Crystals of three elements: elastic constant C44, bulk modulus and mean nearest-neighbour distance

For 9 crystals of three elements we calculated the elastic constant C44, bulk modulus and mean nearest-neighbour distance with r2SCAN in the unnamed code, and the results are gathered in the table below.

| crystal | structure | C44 (GPa) | bulk modulus (GPa) | mean nearest-neighbour distance (Å) |
|---|---|---|---|---|
| GaIn6Sb7 | R3 | 21 | 44 | 2.7735 |
| NbMoN2 | P-6m2 | 165 | 348 | 2.1951 |
| In3AsN2 | I-4m2 | 42 | 100 | 2.2703 |
| Si4GeC5 | P3m1 | 165 | 220 | 1.8934 |
| Al3AsN2 | I-4m2 | 100 | 143 | 2.0202 |
| Y2CuO4 | I4/mmm | 31 | 161 | 2.1027 |
| KGdTe2 | R-3m | 20 | 29 | 3.2319 |
| CdSbO3 | R3 | 29 | 122 | 2.0834 |
| BaSiO3 | cubic perovskite | 230 | 205 | 2.0523 |

Crystals with a higher bulk modulus mostly have a higher elastic constant C44 as well, although the trend is not strict. One exception to this is NbMoN2, which has a higher bulk modulus than BaSiO3 (348 GPa against 205 GPa), yet its elastic constant C44 of 165 GPa is lower than the 230 GPa of BaSiO3. BaSiO3 shows the highest elastic constant C44 in this set, 230 GPa, and KGdTe2 the lowest, 20 GPa.